## Results for crystals of space group P4mm that contain oxygen: band gaps

We calculated band gaps for 14 crystals of space group P4mm that contain oxygen with rSCAN in VASP 6.6.1, and the results are collected in the table below. The geometries were taken as relaxed with PBEsol, a different method from the one used for these results. Mean atomic mass is listed for reference only. It comes from the formula, not from the calculations.

| crystal | band gap (eV) | mean atomic mass (u) |
|---|---|---|
| MoTeO6 | 0.715 | 39.9 |
| HfPbO3 | 2.693 | 86.7 |
| ReMoO6 | 0.000 | 47.3 |
| ZrTi2Pb3O9 | 1.940 | 63.5 |
| ZrTiPb2O6 | 2.757 | 64.9 |
| Hf2SnPb3O9 | 2.813 | 82.8 |
| Ti2SnPb3O9 | 1.979 | 65.3 |
| InCuO2 | 0.000 | 52.6 |
| Zr2SnPb3O9 | 2.733 | 71.1 |
| ZrTiSn2O6 | 1.806 | 47.3 |
| BaSrTiNbO6 | 0.000 | 46.2 |
| HfTiPb2O6 | 2.812 | 73.7 |
| Sr2TiPbO6 | 1.223 | 52.6 |
| CrMoO6 | 0.000 | 30.5 |

In most cases a larger band gap goes along with a higher mean atomic mass. MoTeO6 and ReMoO6 are a case where it does not hold. MoTeO6 has 0.715 eV for band gap and ReMoO6 has 0.000 eV, yet the mean atomic mass of MoTeO6 is lower, at 39.9 u against 47.3 u. Averaged over the 8 crystals that contain lead, the band gap is 2.369 eV. The others average 0.420 eV.

One caveat: not all of these crystals are known to be makeable, and calculations of this kind do not settle that. Some are paper-only.